The mean nearest-neighbour distance and minimum direct gap in this table were calculated for 13 crystals that contain phosphorus with PBEsol. The calculations were run in Quantum ESPRESSO.

```
crystal            mean nearest-neighbour distance (Å)  minimum direct gap (eV)
Al2SbP (P-4m2)                                    2.47                    0.548
CdSiP2 (I-42d)                                    2.32                    1.233
AlGa2P3 (I-4m2)                                   2.36                    1.668
Na2NbPO6 (R32)                                    1.77                    2.430
AlGa2In2P5 (Imm2)                                 2.40                    1.204
Li2Mg2PN (R3m)                                    2.26                    0.630
Al5GaP6 (P-4m2)                                   2.37                    1.439
AlBSbP (P3m1)                                     2.15                    1.140
Al2GaSbP2 (P3m1)                                  2.40                    0.572
P2O5 (Fdd2)                                       1.51                    5.453
AlIn7AsP7 (Pm)                                    2.50                    0.568
Ga7InP8 (P3m1)                                    2.37                    0.841
Al4AsP3 (P-43m)                                   2.38                    1.150
```

The mean nearest-neighbour distance and the minimum direct gap tend to move in opposite directions: a larger mean nearest-neighbour distance usually comes with a smaller minimum direct gap. For AlGa2In2P5 (mean nearest-neighbour distance 2.40 Å, minimum direct gap 1.204 eV) and Li2Mg2PN (mean nearest-neighbour distance 2.26 Å, minimum direct gap 0.630 eV), the tendency fails: the larger mean nearest-neighbour distance belongs to AlGa2In2P5, yet its minimum direct gap is larger. Likewise, Al5GaP6 has a larger mean nearest-neighbour distance than AlBSbP (2.37 Å and 2.15 Å), and yet the minimum direct gap of Al5GaP6, 1.439 eV, is larger than that of AlBSbP, 1.140 eV. The minimum direct gap is largest for P2O5 and smallest for Al2SbP, with values of 5.453 eV and 0.548 eV.